Calculations with PBE+D3(BJ) in the unnamed code gave the volume per atom, shear modulus and Poisson's ratio of 10 crystals of four elements, which the table reports.

\begin{tabular}{lrrr}
\hline
crystal & volume per atom (Å³) & shear modulus (GPa) & Poisson's ratio \\
\hline
WMoSeS3 (P3m1) & 17.9 & 46 & 0.20 \\
W2Mo2TeSe7 (P3m1) & 20.3 & 43 & 0.19 \\
HfTaSi2O8 (C2/m) & 12.4 & 31 & 0.29 \\
ReWSeS3 (P3m1) & 18.0 & 30 & 0.25 \\
LuBiS2O (P4/nmm) & 20.7 & 30 & 0.32 \\
TiSnSeS3 (P3m1) & 20.7 & 25 & 0.23 \\
LaYI2O2 (Imma) & 24.7 & 23 & 0.22 \\
ScInGeS (P3m1) & 24.4 & 21 & 0.33 \\
TiSnSe3S (Pm) & 22.9 & 17 & 0.28 \\
GaInTeSe (P-6m2) & 29.8 & 15 & 0.26 \\
\hline
\end{tabular}

Crystals with a larger volume per atom tend to have a lower shear modulus. LaYI2O2 and TiSnSe3S depart from this tendency. The volume per atom of LaYI2O2 is larger (24.7 Å³ against 22.9 Å³), but its shear modulus is higher (23 GPa against 17 GPa).

Not all of these crystals are necessarily possible to make. Calculations of this type cannot decide that, and some exist only on paper.